Change in volume per atom and distance to the site's neighbours of point defects in crystals that contain arsenic

For 11 point defects in crystals that contain arsenic, the change in volume per atom and distance to the site's neighbours were calculated with PBEsol using Quantum ESPRESSO 7.5, and the results are collected in the table below.

| crystal | crystal structure | defect | change in volume (%) | mean distance to neighbours (Å) |
|---|---|---|---|---|
| YAs | rock salt | P-doped, cell of 32 atoms | -0.5 | 2.838 |
| AlGa2As2N | I-4m2 | Pb-doped, cell of 30 atoms | 3.0 | 2.504 |
| NbSiAs | P4/nmm | Ge-doped, cell of 24 atoms | 0.6 | 2.582 |
| TaNbAs2 | Imm2 | 11.1% Zr | 0.8 | 2.648 |
| ZnAlAsSe | R3m | Sb-doped, cell of 28 atoms | 1.6 | 2.567 |
| Ga3In2SbAs4 | R3m | 25% Cd | -0.7 | 2.622 |
| Zr2NiAs2 | P6_3/mmc | 8.33% Sc | 0.0 | 2.803 |
| BaPd2AsP | P4/mmm | 25% S | -0.3 | 2.566 |
| HfCdAs2O8 | I-4m2 | Si-doped, cell of 36 atoms | -1.2 | 1.651 |
| Ga2AsP | R3m | 25% Si | -1.2 | 2.349 |
| In3As2P | P3m1 | Si-doped, cell of 24 atoms | 0.3 | 2.567 |

The largest distance to the site's neighbours in the table belongs to P-doped YAs (2.838 Å). The smallest distance to the site's neighbours belongs to Si-doped HfCdAs2O8 (1.651 Å). No clear relationship between the change in volume per atom and the distance to the site's neighbours emerges from this table.